# Films with (110) faces, computed work function and density of states near the Fermi level

For 10 films with (110) faces, work function and density of states near the Fermi level were computed. The method was WC, and the program was Quantum ESPRESSO. The table shows the results. Before these calculations, the structures had been relaxed with PBE.

\begin{tabular}{lrrrr}
\hline
crystal & crystal structure & film & work function (eV) & DOS within 0.2 eV of the Fermi level (states/eV per atom) \\
\hline
HfTiCN(110) & P4/mmm & 6.7 Å & 3.158 & 0.31 \\
TaC(110) & – & 10 Å, Ta at the surface & 4.044 & 0.38 \\
Al4W(110) & I4/m & 13.9 Å & 4.033 & 0.58 \\
LiMg2Ag(110) & Heusler & 4.7 Å & 3.590 & 0.59 \\
HfPdBi(110) & I4mm & 14.3 Å & 4.047 & 0.72 \\
WMo(110) & – & 9 Å, W at the surface & 4.933 & 0.75 \\
VB(110) & – & 8 Å, V at the surface & 4.376 & 0.77 \\
Fe2CoPd(110) & P4/mmm & 7.8 Å & 4.741 & 0.85 \\
AlRu(110) & – & 11 Å, Al at the surface & 4.809 & 0.99 \\
NiPtRu2(110) & P4mm & 7.6 Å & 5.202 & 1.35 \\
\hline
\end{tabular}

Where the density of states near the Fermi level is higher, the work function is mostly larger too. LiMg2Ag(110) does not follow this. Its density of states near the Fermi level is higher than that of TaC(110), 0.59 states/eV per atom against 0.38 states/eV per atom. Yet its work function is smaller: 3.590 eV against 4.044 eV. Fe2CoPd(110) and WMo(110) form a further exception. Fe2CoPd(110) has the higher density of states near the Fermi level (0.85 states/eV per atom, with 0.75 states/eV per atom for WMo(110)). Its work function is nevertheless smaller (4.741 eV, with 4.933 eV for WMo(110)). NiPtRu2(110) has the largest work function in the table, 5.202 eV. The smallest work function belongs to HfTiCN(110), with 3.158 eV.